Data set: films with (110) faces that contain oxygen and their band gap and ionisation energy

This exercise uses calculated data for 14 films with (110) faces that contain oxygen. The table gives band gap and ionisation energy, obtained with PBE0@PBE in GPAW 26.7.0. All crystal structures had been optimized with PBEsol before the calculations.

| crystal | crystal structure | film | band gap (eV) | ionisation energy (eV) |
|---|---|---|---|---|
| SiO2(110) | C222_1 | 4.4 Å | 8.1 | 10.116 |
| HfSiO4(110) | I4_1/amd | 11.6 Å | 7.2 | 9.585 |
| ZrSiO4(110) | I4_1/amd | 9.4 Å | 7.2 | 9.489 |
| Y2Si2O7(110) | C2/m | 16.1 Å | 6.7 | 8.061 |
| Lu2Si2O7(110) | C2/m | 15.9 Å | 6.7 | 8.459 |
| MgWO4(110) | I4_1/amd | 4.8 Å | 6.0 | 8.967 |
| SiCO4(110) | C222_1 | 13.3 Å | 6.0 | 10.437 |
| ZrHfO4(110) | I4_1/a | 5.4 Å | 5.5 | 6.819 |
| In2Si2O7(110) | C2/m | 15.6 Å | 4.9 | 9.060 |
| Ta2O5(110) | Cmmm | 11.0 Å | 4.9 | 8.114 |
| MgO(110) | rock salt | 13.4 Å | 4.5 | 6.371 |
| BaSrO2(110) | P4/mmm | 10.7 Å | 3.9 | 4.616 |
| MgZnO2(110) | – | 8 Å, Zn at the surface | 3.8 | 6.307 |
| Zn2SeO(110) | – | 8 Å, O at the surface | 2.2 | 6.528 |

The largest band gap in the table belongs to SiO2(110), at 8.1 eV. The smallest belongs to Zn2SeO(110), at 2.2 eV. A tendency appears when we sort by the ionisation energy. As the ionisation energy becomes higher, the band gap mostly becomes larger. In2Si2O7(110) and Y2Si2O7(110) run against this tendency. Although In2Si2O7(110) has the higher ionisation energy (9.060 eV, compared with 8.061 eV for Y2Si2O7(110)), its band gap of 4.9 eV is smaller than the 6.7 eV of Y2Si2O7(110). We find the same kind of exception for SiCO4(110) and ZrSiO4(110). Here SiCO4(110) has the higher ionisation energy, 10.437 eV compared with 9.489 eV. Its band gap should then follow the tendency. Instead, the band gap of SiCO4(110) is smaller, at 6.0 eV compared with 7.2 eV for ZrSiO4(110). Consider only the 7 crystals that contain silicon. Their mean band gap comes to 6.7 eV. The remaining crystals give a mean of 4.4 eV.